### Computed effective electron mass and mean nearest-neighbour distance for crystals of three elements

The table lists the effective electron mass and mean nearest-neighbour distance of 11 crystals of three elements, calculated with LDA in Quantum ESPRESSO.

\begin{tabular}{lrrr}
\hline
crystal & structure & electron mass (mₑ) & mean nearest-neighbour distance (Å) \\
\hline
Sc3GaO6 & R3 & 1.78 & 1.989 \\
CsPbBr3 & cubic perovskite & 0.17 & 3.127 \\
YGaN2 & P3m1 & 0.15 & 2.000 \\
LiHO & P4/nmm & 0.68 & 1.292 \\
Na2Zn3Te4 & P-43m & 0.09 & 2.730 \\
Al3InN4 & Pm-3m & 0.36 & 2.109 \\
HfSi2C3 & P3m1 & 0.69 & 1.915 \\
YInN2 & R-3m & 0.20 & 2.350 \\
In2CdTe4 & I-4 & 0.07 & 2.782 \\
Cu3AgO2 & Cmce & 0.82 & 1.850 \\
MgHgS2 & P-4m2 & 0.14 & 2.445 \\
\hline
\end{tabular}

- Of all entries, the mean nearest-neighbour distance was largest for CsPbBr3 (3.127 Å) and smallest for LiHO (1.292 Å).
- A larger mean nearest-neighbour distance tended to go with a smaller effective electron mass.
- This did not hold for Sc3GaO6 and LiHO. Sc3GaO6 had a larger mean nearest-neighbour distance (1.989 Å, against 1.292 Å for LiHO), and yet its effective electron mass was larger: 1.78 mₑ against 0.68 mₑ.
- With almost equal mean nearest-neighbour distance (1.989 Å for Sc3GaO6, 2.000 Å for YGaN2), the two differed clearly in effective electron mass, at 1.78 mₑ and 0.15 mₑ.